**Computed values for crystals that contain gallium: effective hole mass, formation energy and effective electron mass**

Calculations with PBEsol in VASP 6.6.1 give the effective hole mass, formation energy and effective electron mass of the 12 crystals that contain gallium listed in the table below.

| crystal | hole mass (mₑ) | formation energy (eV/atom) | electron mass (mₑ) |
|---|---|---|---|
| BaGa2O4 (Cc) | 1.4 | −2.29 | 0.4 |
| Sr3NbGaO7 (I4mm) | 1.3 | −2.80 | 0.4 |
| Sc3GaN4 (C2/c) | 0.5 | −1.57 | 0.3 |
| Sc3GaIn4N8 (P3m1) | 0.5 | −0.73 | 0.2 |
| Ga2Se3 (Cc) | 0.3 | −0.56 | 0.1 |
| HfGaN2F (P-6m2) | 0.3 | −1.28 | 0.2 |
| GaP (wurtzite) | 0.3 | −0.40 | 0.2 |
| Ga2CuAuS4 (I-4) | 0.2 | −0.49 | 0.1 |
| Al4GaInAs6 (P3m1) | 0.2 | −0.35 | 0.1 |
| Ga2AgAuS4 (P222_1) | 0.2 | −0.45 | 0.1 |
| AlGaIn3P5 (R3m) | 0.2 | −0.29 | 0.1 |
| Ga3InAsP3 (Cm) | 0.2 | −0.31 | 0.1 |

- The effective hole mass tends to run against the formation energy. Crystals whose formation energy is higher mostly show a smaller effective hole mass, though not in every case.
- Exceptions exist, and GaP and Ga2CuAuS4 provide one. Although GaP has the higher formation energy of the two, −0.40 eV/atom against −0.49 eV/atom, its effective hole mass of 0.3 mₑ is larger than that of Ga2CuAuS4, 0.2 mₑ.
- The formation energy spans a range from −2.80 eV/atom for Sr3NbGaO7 up to −0.29 eV/atom for AlGaIn3P5.